**Results for crystals that contain sulfur: volume per atom, formation energy and density**

The values below were calculated, not measured. They cover volume per atom, formation energy and density for 11 crystals that contain sulfur and were obtained with PET-OMAD-S in UPET.

```
crystal             volume per atom (Å³)  formation energy (eV/atom)  density (g/cm³)
Zn4CdSeS4 (R3m)                     20.8                     −0.7309            4.634
Hg3Te2S (P3m1)                      31.4                     −0.1184            7.827
AuBiS2 (P3m1)                       26.2                      0.0088            7.460
Sn4SeS7 (R3m)                       23.3                     −0.4236            4.623
ZrMoS4 (Cmmm)                       20.2                     −0.9409            4.324
ZnCu2PbS4 (I-42m)                   20.1                     −0.3839            5.445
CuAu2PS4 (I-4)                      19.0                     −0.0954            6.737
ZnCdBi4S8 (I-4)                     25.6                     −0.4266            5.883
Cs5KS6 (Amm2)                       36.4                     −0.9936            3.402
KInS2 (I-42d)                       28.4                     −0.9262            3.186
Al3CuTe2S3 (P-62m)                  27.2                     −0.3970            3.369
```

Of the crystals listed, AuBiS2 had the highest formation energy, 0.0088 eV/atom, and Cs5KS6 the lowest formation energy, −0.9936 eV/atom. In most pairs of crystals, the one with the higher density also had the higher formation energy. Zn4CdSeS4 and Al3CuTe2S3 did not fit the tendency. Zn4CdSeS4 had the higher density, 4.634 g/cm³ against 3.369 g/cm³, and still the lower formation energy, −0.7309 eV/atom against −0.3970 eV/atom. With a density of 3.402 g/cm³, Cs5KS6 was close to Al3CuTe2S3 at 3.369 g/cm³. In formation energy, however, the two stood apart, at −0.9936 eV/atom and −0.3970 eV/atom.